## Calculated band gaps of crystals of space group C2/m

For 10 crystals of space group C2/m, the band gaps were calculated with SCAN, using VASP 6.6.1, and the results are collected in the following table. The geometries were taken from an earlier relaxation carried out with rev-vdW-DF2. The mean atomic mass is included for reference. It is fixed by the formula and does not come from the calculations.

```
crystal  band gap (eV)  mean atomic mass (u)
NbSnS4             0.0                  56.6
MoSnS4             0.0                  57.1
TiSnS4             0.0                  49.1
ZrSnS4             0.2                  56.4
HfSnS4             0.2                  70.9
MnPS3              0.6                  36.4
WMoTe4             0.8                 131.7
MnH2O2             1.5                  17.8
MnI2               2.2                 102.9
NiH2O2             2.7                  18.5
```

The 6 crystals that contain sulfur have a mean band gap of 0.2 eV, whereas the mean for the others is 1.8 eV. For the crystals listed here, the band gap cannot be predicted from the mean atomic mass in any clear way.